**Crystals of space group P4/mmm that contain iridium: densities of states near the Fermi level**

The table below lists the densities of states near the Fermi level of 7 crystals of space group P4/mmm that contain iridium, calculated with LDA in FLEUR MaX-R8.1. These calculations start from structures relaxed with PBE. The mean atomic mass is not a result of the calculations. It follows directly from the chemical formula.

\begin{tabular}{lrr}
\hline
crystal & mean atomic mass (u) & DOS within 0.2 eV of the Fermi level (states/eV per atom) \\
\hline
AlCu2Ir & 86.6 & 0.554 \\
Al2CoIr & 76.3 & 0.385 \\
Al2Ir & 82.1 & 0.326 \\
TaCo2Ir & 122.8 & 0.876 \\
Pt3Ir & 194.4 & 1.705 \\
Al4CoRhIr2 & 81.8 & 0.331 \\
CoIrSi4 & 60.6 & 0.351 \\
\hline
\end{tabular}

Crystals with a higher density of states near the Fermi level tend to have a higher mean atomic mass as well. An exception: Al2CoIr has a higher density of states near the Fermi level than Al2Ir (0.385 states/eV per atom and 0.326 states/eV per atom), but the mean atomic mass of Al2CoIr, 76.3 u, is lower than that of Al2Ir, 82.1 u. Of the crystals in the table, 4 contain aluminium. Their mean density of states near the Fermi level is 0.399 states/eV per atom, against 0.977 states/eV per atom for the others.